This table holds calculated values of mean nearest-neighbour distance and degree of spin polarisation near the Fermi level for 8 crystals that contain lithium. The calculations used PBE and were run in SIESTA 5.4.2.

| crystal | structure | mean nearest-neighbour distance (Å) | degree of spin polarisation (%) |
|---|---|---|---|
| LiNiO2 | P4/mmm | 1.92 | 33 |
| LiCoO2 | P4/mmm | 1.90 | 56 |
| Li3IrN | Pm-3m | 2.08 | 57 |
| LiFePt2 | P4/mmm | 2.63 | 64 |
| LiFeNiPt | Pmmm | 2.51 | 64 |
| LiFeH4 | Cmmm | 1.64 | 87 |
| LiRhF6 | R-3 | 1.92 | 100 |
| LiIrF6 | R-3 | 1.93 | 100 |

Sorting the crystals by degree of spin polarisation near the Fermi level gives no recognizable pattern in the mean nearest-neighbour distance.